This table gathers calculated values of minimum direct gaps for 10 crystals that contain oxygen. The calculations used PBE0@PBE and were run in GPAW 26.7.0. Structural relaxation was done separately, with rev-vdW-DF2. The mean atomic mass is set by the formula, not by the calculations.

```
crystal,structure,mean atomic mass (u),minimum direct gap (eV)
GePbO2,Cm,78.0,3.1
GePbO2,P4/nmm,78.0,3.1
ZnSnO2,P4mm,54.0,3.3
TaPb2BiO6,Pmm2,90.0,3.3
MgSnO2,Cm,43.8,3.5
ZnSnO2,Cm,54.0,3.5
PbHClO,C2/m,64.9,4.5
WMoO6,Pm,47.0,4.6
WMoO6,Pmc2_1,47.0,4.6
MoO3,Pnma,36.0,4.9
```

The mean atomic mass and the minimum direct gap broadly move in opposite directions: where the mean atomic mass is higher, the minimum direct gap is mostly smaller. Compare TaPb2BiO6 and GePbO2 (Cm): the mean atomic mass is higher for TaPb2BiO6 (90.0 u against 78.0 u), while the minimum direct gap of TaPb2BiO6 is larger (3.3 eV against 3.1 eV). On average, the minimum direct gap is 4.7 eV for the 3 crystals that contain molybdenum and 3.5 eV for the others.